Formation energies of crystals that contain platinum, calculated

We calculated formation energies for 18 crystals that contain platinum. The runs used PBEsol in Quantum ESPRESSO 7.5. Results are in the table. Note on the mass column: it is taken from the formula and was not calculated.

```
crystal        structure  formation energy (eV/atom)  mean atomic mass (u)
ZrPt3         Cu3Au type                       -1.06                   169
InCdPtPb           F-43m                        0.06                   157
AlPt3         Cu3Au type                       -0.70                   153
YZrPt2              Amm2                       -1.11                   143
Pt3Ir5Si4           P3m1                       -0.48                   138
NiPd2Pt2              Cm                       -0.01                   132
Zn4CdAu2Pt          R-3m                       -0.23                   120
TiAl2Pt3           P-3m1                       -0.94                   115
VNiPt               Imm2                       -0.45                   102
TiCu2Pt          Heusler                       -0.35                    93
NiPd2PtSiGe3          Pm                       -0.50                    89
Co2NiPt5Si8           Cm                       -0.71                    86
Mn2Ni5Pt          P4/mmm                       -0.14                    75
Zr2PdPtSi4            Pm                       -0.77                    75
Al4NiPtRu2          R-3m                       -0.77                    70
Al3Pt               R-3m                       -0.40                    69
Ba2NiPtO6           P3m1                       -1.69                    62
Al7Pt               Pmmm                       -0.24                    48
```

The mean atomic mass does not follow the formation energy in any clear way in this set. Grouped by whether they contain zirconium: mean formation energy is -0.98 eV/atom for the 3 that do and -0.50 eV/atom for those that do not.